## Calculated band gaps of crystals of space group P-43m

The 8 crystals of space group P-43m below are listed with their band gaps, computed by LDA in PySCF. Structures: relaxed with r2SCAN prior to these calculations. Mean atomic mass: computed from the formula, independent of the calculations.

| crystal | band gap (eV) | mean atomic mass (u) |
|---|---|---|
| Si4Ge3C | 0.000 | 43 |
| Si4GeC3 | 0.000 | 28 |
| CdHg3Te4 | 0.000 | 153 |
| Ta3SiC4 | 0.000 | 77 |
| Cd4Se3S | 0.371 | 90 |
| Ga4As3P | 0.552 | 67 |
| Zn4Se3S | 1.157 | 66 |
| SiSn3C4 | 1.818 | 54 |

The data show no systematic dependence of band gap on mean atomic mass.